Values of electron affinity, minimum direct gap and ionisation energy are given for 9 films with (0001) faces. They were obtained from LDA calculations run in VASP. The geometries were taken from a prior relaxation with PBEsol.

| crystal | crystal structure | film | electron affinity (eV) | minimum direct gap (eV) | ionisation energy (eV) |
|---|---|---|---|---|---|
| GeO2(0001) | P3_221 | 7.6 Å | 5.849 | 2.75 | 8.540 |
| Al2O3(0001) | P3_121 | 8.3 Å | 3.859 | 3.57 | 7.283 |
| Sc2O3(0001) | R-3c | 7.1 Å | 3.950 | 4.88 | 8.673 |
| Sn3N4(0001) | P6_3/m | 3.4 Å | 5.202 | 1.30 | 6.378 |
| Si3N4(0001) | P6_3/m | 4.4 Å | 4.863 | 1.35 | 6.105 |
| Lu2O3(0001) | P-3m1 | 11.4 Å | 3.246 | 3.68 | 6.790 |
| LiNbO3(0001) | R-3 | 4.7 Å | 2.920 | 4.04 | 6.960 |
| Ti3Zn2O8(0001) | R-3m | 14.1 Å | 4.771 | 2.31 | 6.913 |
| Rh2O3(0001) | R-3c | 6.9 Å | 4.980 | 0.29 | 5.207 |

The minimum direct gap ranges from 0.29 eV for Rh2O3(0001) to 4.88 eV for Sc2O3(0001). Crystals with a higher ionisation energy tend to have a larger minimum direct gap. A deviation: GeO2(0001) has ionisation energy 8.540 eV and minimum direct gap 2.75 eV, while Lu2O3(0001) has ionisation energy 6.790 eV and minimum direct gap 3.68 eV. Although the ionisation energy of GeO2(0001) is higher, its minimum direct gap is smaller. Although GeO2(0001) and Sc2O3(0001) nearly agree in ionisation energy, at 8.540 eV and 8.673 eV, their values of minimum direct gap are distinct: 2.75 eV and 4.88 eV.